## The mean nearest-neighbour distance and effective hole mass of crystals of space group P3m1 as calculated

Calculations with PBEsol in ABINIT supply the mean nearest-neighbour distance and effective hole mass of 10 crystals of space group P3m1, and the table collects the results.

<table>
<tr><th>crystal</th><th>mean nearest-neighbour distance (Å)</th><th>hole mass (mₑ)</th></tr>
<tr><td>Al3As2P</td><td>2.41</td><td>0.3</td></tr>
<tr><td>Al6As5P</td><td>2.43</td><td>0.3</td></tr>
<tr><td>Al2GaAs2P</td><td>2.41</td><td>0.2</td></tr>
<tr><td>ScAlN2</td><td>1.95</td><td>3.1</td></tr>
<tr><td>LaScO3</td><td>2.17</td><td>2.0</td></tr>
<tr><td>AlIn2AsP2</td><td>2.49</td><td>0.1</td></tr>
<tr><td>GaAlP2</td><td>2.36</td><td>0.3</td></tr>
<tr><td>SrZn2AsP</td><td>2.59</td><td>0.2</td></tr>
<tr><td>AlGa2As2P</td><td>2.41</td><td>0.1</td></tr>
<tr><td>Hf2TiPb3O9</td><td>2.08</td><td>0.7</td></tr>
</table>

The two ends of the table in mean nearest-neighbour distance are SrZn2AsP, with 2.59 Å, and ScAlN2, with 1.95 Å, the former having the largest mean nearest-neighbour distance and the latter the smallest mean nearest-neighbour distance. As a tendency, the crystals whose effective hole mass is larger show a smaller mean nearest-neighbour distance, even if a few do not fit. Al6As5P and Al2GaAs2P run against this tendency. Al6As5P has the larger effective hole mass (0.3 mₑ against 0.2 mₑ), while its mean nearest-neighbour distance of 2.43 Å is larger than the 2.41 Å of Al2GaAs2P. The same reversal appears when SrZn2AsP is compared with AlGa2As2P. The effective hole mass of SrZn2AsP, 0.2 mₑ, is larger than that of AlGa2As2P, 0.1 mₑ, whereas the mean nearest-neighbour distance of SrZn2AsP is larger, at 2.59 Å against 2.41 Å.